### The volume per atom and density of crystals of four elements

What follows are calculated volume per atom and density for 14 crystals of four elements. I did the calculations in UPET at the PET-MAD-S 1.6 level. A note on the mass column. No calculation is needed for it. It comes from the chemical formula alone.

| crystal | structure | mean atomic mass (u) | volume per atom (Å³) | density (g/cm³) |
|---|---|---|---|---|
| CrMoCN | P-6m2 | 43.5 | 9.28 | 7.79 |
| Zr2HfGeO8 | P1 | 46.8 | 11.24 | 6.92 |
| AlGa3As4N8 | P-4 | 40.5 | 12.40 | 5.42 |
| Hf2Fe4SnC | P4/mmm | 88.9 | 12.87 | 11.47 |
| Zr2Pb4Sb2O13 | Imm2 | 69.7 | 14.58 | 7.94 |
| Ti2NiPd3Ge3 | Amm2 | 76.8 | 15.12 | 8.44 |
| SrNbSeO2 | P4/mmm | 58.3 | 17.47 | 5.54 |
| Al2Ga2As3N | Pm | 54.0 | 19.62 | 4.57 |
| Cd2Ge2AsP3 | C2 | 67.2 | 23.14 | 4.83 |
| Zn3Hg5SeS7 | P3m1 | 93.9 | 23.93 | 6.52 |
| AlGaIn2As4 | P-42m | 78.3 | 25.52 | 5.09 |
| In2CuAsSe2 | I-4m2 | 87.7 | 25.80 | 5.64 |
| CdHgSeS | P222 | 106.0 | 27.50 | 6.40 |
| Al8GaInSb10 | Cm | 80.9 | 29.98 | 4.48 |

A rough rule holds in this set. A higher mean atomic mass tends to come with a larger volume per atom. Treat it as a tendency only. The trend does not hold for every pair. Compare Hf2Fe4SnC with Cd2Ge2AsP3. The mean atomic mass of Hf2Fe4SnC is 88.9 u, that of Cd2Ge2AsP3 is 67.2 u. But the volume per atom of Hf2Fe4SnC is smaller, at 12.87 Å³ against 23.14 Å³. Another exception is Zr2Pb4Sb2O13 compared with Al2Ga2As3N. The mean atomic mass of Zr2Pb4Sb2O13 is higher (69.7 u vs. 54.0 u). Its volume per atom, however, is smaller (14.58 Å³ vs. 19.62 Å³). In this set, Al8GaInSb10 has the largest volume per atom: 29.98 Å³. CrMoCN lies at the other end, with 9.28 Å³.

A word of caution. These calculations do not show whether a crystal can be made. Some of the crystals here exist only on paper.